### Table of minimum optical phonon frequency and volume per atom for crystals that contain palladium

The table below lists the minimum optical phonon frequency and volume per atom of 7 crystals that contain palladium. All values were calculated with r2SCAN+rVV10 in the unnamed code.

| crystal | structure | min. optical phonon at Γ (cm⁻¹) | volume per atom (Å³) |
|---|---|---|---|
| Cu3Pd | Cu3Au type | 151.95 | 12.2 |
| Li3Pd | Cu3Au type | 209.97 | 14.4 |
| CaPd5Se | P4/mmm | 86.52 | 16.8 |
| HfPdSi | Pnma | 100.21 | 15.9 |
| PdSeS | P2_1/c | 24.70 | 20.5 |
| PdS2 | Pbca | 25.53 | 19.0 |
| Cd3Pd | Cu3Au type | 96.93 | 18.2 |

- PdSeS had the largest volume per atom of all the crystals, 20.5 Å³, whereas the volume per atom of Cu3Pd was the smallest, 12.2 Å³.
- Crystals with a higher minimum optical phonon frequency tended to have a smaller volume per atom.
- An exception to this was Li3Pd: its minimum optical phonon frequency (209.97 cm⁻¹) was higher than that of Cu3Pd (151.95 cm⁻¹), but its volume per atom (14.4 Å³) was larger than that of Cu3Pd (12.2 Å³).